## Maximum zone-centre phonon frequency without LO shift, mean nearest-neighbour distance and minimum optical phonon frequency of crystals that contain nickel from calculation

Here I collect 13 crystals that contain nickel and give their maximum zone-centre phonon frequency without LO shift, mean nearest-neighbour distance and minimum optical phonon frequency, each calculated with PET-MAD-S 1.6 using UPET.

```json
[
  {"crystal": "Rb2NiTe2", "structure": "Immm", "max. phonon at Γ, no LO shift (cm⁻¹)": 240.56, "mean nearest-neighbour distance (Å)": 2.9933, "min. optical phonon at Γ (cm⁻¹)": 44},
  {"crystal": "NiSb", "structure": "NiAs type", "max. phonon at Γ, no LO shift (cm⁻¹)": 256.64, "mean nearest-neighbour distance (Å)": 2.5770, "min. optical phonon at Γ (cm⁻¹)": 128},
  {"crystal": "ScNi2", "structure": "cubic Laves", "max. phonon at Γ, no LO shift (cm⁻¹)": 330.63, "mean nearest-neighbour distance (Å)": 2.5618, "min. optical phonon at Γ (cm⁻¹)": 123},
  {"crystal": "NiCu", "structure": "P4/mmm", "max. phonon at Γ, no LO shift (cm⁻¹)": 289.75, "mean nearest-neighbour distance (Å)": 2.4841, "min. optical phonon at Γ (cm⁻¹)": 211},
  {"crystal": "NiCu2", "structure": "I4/mmm", "max. phonon at Γ, no LO shift (cm⁻¹)": 252.19, "mean nearest-neighbour distance (Å)": 2.4840, "min. optical phonon at Γ (cm⁻¹)": 157},
  {"crystal": "LaNi2Si2", "structure": "I4/mmm", "max. phonon at Γ, no LO shift (cm⁻¹)": 331.56, "mean nearest-neighbour distance (Å)": 2.4808, "min. optical phonon at Γ (cm⁻¹)": 132},
  {"crystal": "AlNiCu2", "structure": "F-43m", "max. phonon at Γ, no LO shift (cm⁻¹)": 317.29, "mean nearest-neighbour distance (Å)": 2.4714, "min. optical phonon at Γ (cm⁻¹)": 174},
  {"crystal": "NiAs", "structure": "NiAs type", "max. phonon at Γ, no LO shift (cm⁻¹)": 294.86, "mean nearest-neighbour distance (Å)": 2.4268, "min. optical phonon at Γ (cm⁻¹)": 114},
  {"crystal": "Ni2SeS", "structure": "P-6m2", "max. phonon at Γ, no LO shift (cm⁻¹)": 248.60, "mean nearest-neighbour distance (Å)": 2.4052, "min. optical phonon at Γ (cm⁻¹)": 98},
  {"crystal": "ZnGa2Ni", "structure": "P-3m1", "max. phonon at Γ, no LO shift (cm⁻¹)": 296.60, "mean nearest-neighbour distance (Å)": 2.3854, "min. optical phonon at Γ (cm⁻¹)": 91},
  {"crystal": "NiPdSi2", "structure": "P4mm", "max. phonon at Γ, no LO shift (cm⁻¹)": 395.42, "mean nearest-neighbour distance (Å)": 2.3608, "min. optical phonon at Γ (cm⁻¹)": 138},
  {"crystal": "LiNiIO6", "structure": "P312", "max. phonon at Γ, no LO shift (cm⁻¹)": 688.98, "mean nearest-neighbour distance (Å)": 1.9097, "min. optical phonon at Γ (cm⁻¹)": 195},
  {"crystal": "Ni2NF", "structure": "P-4m2", "max. phonon at Γ, no LO shift (cm⁻¹)": 843.68, "mean nearest-neighbour distance (Å)": 1.8702, "min. optical phonon at Γ (cm⁻¹)": 185}
]
```

The highest maximum zone-centre phonon frequency without LO shift in the table belongs to Ni2NF, at 843.68 cm⁻¹, and the lowest to Rb2NiTe2, at 240.56 cm⁻¹. A larger mean nearest-neighbour distance usually goes with a lower maximum zone-centre phonon frequency without LO shift here.

ScNi2 and Ni2SeS go against this: with 2.5618 Å against 2.4052 Å, ScNi2 has the larger mean nearest-neighbour distance, while its maximum zone-centre phonon frequency without LO shift (330.63 cm⁻¹) is higher than that of Ni2SeS (248.60 cm⁻¹). The same kind of exception occurs with LaNi2Si2 and ZnGa2Ni. Although LaNi2Si2 has a larger mean nearest-neighbour distance (2.4808 Å, versus 2.3854 Å for ZnGa2Ni), its maximum zone-centre phonon frequency without LO shift is higher, namely 331.56 cm⁻¹ versus 296.60 cm⁻¹.